### Crystals of space group C2/m: calculated transverse speed of sound, Poisson's ratio and Young's modulus

This table gathers calculated values of the transverse speed of sound, Poisson's ratio and Young's modulus for 15 crystals of space group C2/m. All of them come from MACE-MPA-0 calculations run in MACE.

```json
[
  {"crystal": "CsRbCa2Y2Te6", "transverse speed of sound (km/s)": 1.37, "Poisson's ratio": 0.28, "Young's modulus (GPa)": 20},
  {"crystal": "NiPtW2", "transverse speed of sound (km/s)": 2.02, "Poisson's ratio": 0.38, "Young's modulus (GPa)": 198},
  {"crystal": "Pd2W3Si4", "transverse speed of sound (km/s)": 2.15, "Poisson's ratio": 0.40, "Young's modulus (GPa)": 147},
  {"crystal": "Eu3Zn6As4P2", "transverse speed of sound (km/s)": 2.27, "Poisson's ratio": 0.28, "Young's modulus (GPa)": 83},
  {"crystal": "Sc2InCu3O6", "transverse speed of sound (km/s)": 2.71, "Poisson's ratio": 0.37, "Young's modulus (GPa)": 100},
  {"crystal": "La4AlCuO8", "transverse speed of sound (km/s)": 2.76, "Poisson's ratio": 0.32, "Young's modulus (GPa)": 133},
  {"crystal": "Ni3Pd", "transverse speed of sound (km/s)": 2.90, "Poisson's ratio": 0.31, "Young's modulus (GPa)": 214},
  {"crystal": "TaAsP", "transverse speed of sound (km/s)": 2.92, "Poisson's ratio": 0.30, "Young's modulus (GPa)": 208},
  {"crystal": "GdGa3O6", "transverse speed of sound (km/s)": 3.03, "Poisson's ratio": 0.30, "Young's modulus (GPa)": 142},
  {"crystal": "Ta5WN6", "transverse speed of sound (km/s)": 3.23, "Poisson's ratio": 0.33, "Young's modulus (GPa)": 419},
  {"crystal": "ZrTi2MoSi4", "transverse speed of sound (km/s)": 3.33, "Poisson's ratio": 0.32, "Young's modulus (GPa)": 151},
  {"crystal": "NbAl5C6", "transverse speed of sound (km/s)": 3.91, "Poisson's ratio": 0.34, "Young's modulus (GPa)": 165},
  {"crystal": "Y4HfTi2SnO14", "transverse speed of sound (km/s)": 4.12, "Poisson's ratio": 0.28, "Young's modulus (GPa)": 252},
  {"crystal": "Ta2Nb3C5", "transverse speed of sound (km/s)": 4.36, "Poisson's ratio": 0.27, "Young's modulus (GPa)": 494},
  {"crystal": "Zr6C5", "transverse speed of sound (km/s)": 4.70, "Poisson's ratio": 0.23, "Young's modulus (GPa)": 346}
]
```

Across the table, crystals with a higher Young's modulus mostly have a higher transverse speed of sound as well, although the link is not strict. The tendency does not hold for NiPtW2 and La4AlCuO8. Here the crystal with the higher Young's modulus is NiPtW2 (198 GPa against 133 GPa), but the transverse speed of sound of NiPtW2 (2.02 km/s) is lower than that of La4AlCuO8 (2.76 km/s). Among all entries, Ta2Nb3C5 shows the highest Young's modulus and CsRbCa2Y2Te6 the lowest Young's modulus, with values of 494 GPa and 20 GPa respectively.